The band gap, ionisation energy and electron affinity of 9 films that contain germanium were calculated with CP2K 2026.2 at the LDA level and are collected in the table. All structures were relaxed with PBEsol before these calculations.

```
crystal,crystal structure,film,band gap (eV),ionisation energy (eV),electron affinity (eV)
ZnGeO3(11-20),R-3,5.0 Å,2.0,7.375,5.41
GeO2(100),Pbcn,4.3 Å,1.9,8.468,6.54
MgGeO3(100),C2/m,5.3 Å,1.6,6.567,4.97
Ge3N4(0001),P6_3/m,6.2 Å,1.2,6.458,5.26
SiGe(110),zinc blende,"15.7 Å, H-capped",0.9,4.264,3.39
Ag2GeS3(100),Cmc2_1,17.5 Å,0.8,5.708,4.95
Ge3SnTe2Se2(010),Cm,8.2 Å,0.6,4.841,4.21
Si2Ge5C(11-20),P3m1,9.4 Å,0.3,4.776,4.46
Si3Ge4C(010),Cm,9.4 Å,0.2,4.888,4.67
```

- On the whole, the ionisation energy is higher where the band gap is larger.
- One exception is SiGe(110), whose band gap of 0.9 eV is larger than the 0.2 eV of Si3Ge4C(010), whilst its ionisation energy, 4.264 eV, is lower than 4.888 eV.
- ZnGeO3(11-20) has the largest band gap in the table (2.0 eV), and Si3Ge4C(010) the smallest band gap (0.2 eV).
- The mean band gap is 1.8 eV for the 3 crystals that contain oxygen and 0.7 eV for the others.